Results for crystals that contain sodium: shear modulus, band gap, elastic constant C11 and transverse speed of sound

The table below lists the shear modulus, band gap, elastic constant C11 and transverse speed of sound of 6 crystals that contain sodium, calculated with LDA in GPAW. It is known that LDA generally yields band gaps below the measured values.

| crystal | structure | shear modulus (GPa) | band gap (eV) | C11 (GPa) | transverse speed of sound (km/s) |
|---|---|---|---|---|---|
| NaGe2 | CdI2 type | 18.1 | 0.00 | 104.8 | 2.1 |
| Na3BiSe4 | I-43m | 5.5 | 0.00 | 33.7 | 1.0 |
| Na3PSe4 | I-43m | 8.3 | 0.82 | 45.8 | 1.5 |
| NaInF4 | R-3m | 32.4 | 4.29 | 139.2 | 2.6 |
| NaF | rock salt | 37.0 | 6.40 | 135.8 | 3.5 |
| NaYF4 | R-3m | 37.9 | 6.81 | 154.2 | 3.1 |

- Among the crystals in the table, 3 contain fluorine. Their mean band gap is 5.83 eV, while that of the rest is 0.27 eV.
- Crystals with a higher shear modulus tend to have a larger band gap as well, although the relation is not strict.
- The tendency does not hold for NaGe2 and Na3PSe4: with 18.1 GPa the shear modulus of NaGe2 is higher than the 8.3 GPa of Na3PSe4, while the band gap of NaGe2, 0.00 eV, is smaller than that of Na3PSe4, 0.82 eV.